### Computed band gap and mean nearest-neighbour distance of films with (110) faces that contain oxygen

Calculations with PBE in VASP supplied the band gap and mean nearest-neighbour distance of the 15 films with (110) faces that contain oxygen shown in the table.

| crystal | crystal structure | film | band gap (eV) | mean nearest-neighbour distance (Å) |
|---|---|---|---|---|
| MnNiO2(110) | P4/mmm | 8.7 Å | 0.00 | 2.10 |
| Ti3SeO5(110) | – | 10 Å, Se at the surface | 0.00 | 2.00 |
| Li2InTlO2(110) | – | 9 Å, Tl at the surface | 0.00 | 2.13 |
| Mn2FeO3(110) | – | 9 Å, Fe at the surface | 0.00 | 2.09 |
| HfSiO4(110) | F-43m | 5.8 Å | 0.79 | 1.68 |
| NbNO(110) | I4_1md | 4.2 Å | 1.07 | 1.88 |
| Mg5Zn2O7(110) | – | 10 Å, Zn at the surface | 1.14 | 2.08 |
| MgZnO2(110) | P4/mmm | 8.6 Å | 1.18 | 2.13 |
| GeSnO4(110) | I4_1md | 4.7 Å | 1.98 | 1.89 |
| MgO(110) | rock salt | 10.5 Å | 2.03 | 2.06 |
| SiGeO4(110) | I4_1md | 6.5 Å | 2.83 | 1.78 |
| ZrHfO4(110) | I4_1/a | 5.4 Å | 2.88 | 2.06 |
| HfTiO4(110) | I4_1/amd | 7.2 Å | 3.01 | 1.88 |
| TaAlO4(110) | I4_1md | 9.2 Å | 3.02 | 1.88 |
| LaOF(110) | half-Heusler | 4.1 Å | 3.98 | 2.29 |

No consistent trend connects the band gap with the mean nearest-neighbour distance in this table. The mean nearest-neighbour distance ranges from 1.68 Å for HfSiO4(110) to 2.29 Å for LaOF(110).